Below are minimum direct gap and effective hole mass of 12 crystals of four elements, calculated with PBEsol using the unnamed code.

| crystal | minimum direct gap (eV) | hole mass (mₑ) |
|---|---|---|
| KLaHf2O6 (Amm2) | 3.680 | 1.37 |
| CsRbPb2Br6 (Pmn2_1) | 2.817 | 1.39 |
| HfTiPb2O6 (R3m) | 2.734 | 0.62 |
| ZrTiSn2O6 (R3m) | 2.230 | 0.68 |
| Sc2AgAuO4 (P-6m2) | 1.959 | 0.54 |
| Cs2Pb2Br3Cl3 (Pmmm) | 1.507 | 0.16 |
| AlIn2BN4 (I-4) | 1.489 | 1.07 |
| ZrTiCo2Sb2 (P-4m2) | 1.158 | 1.15 |
| AlGa4As4P (Cm) | 0.943 | 0.14 |
| ZnCdSb2O7 (Imma) | 0.861 | 2.95 |
| ZnGa2SnN4 (I-42m) | 0.682 | 0.22 |
| LiBiTeO6 (Imma) | 0.397 | 2.65 |

I see no consistent link between the effective hole mass and the minimum direct gap in these data. The largest effective hole mass belongs to ZnCdSb2O7 (2.95 mₑ) and the smallest to AlGa4As4P (0.14 mₑ).

Some of these crystals exist only on paper, and calculations of this kind can't show which of them can be made.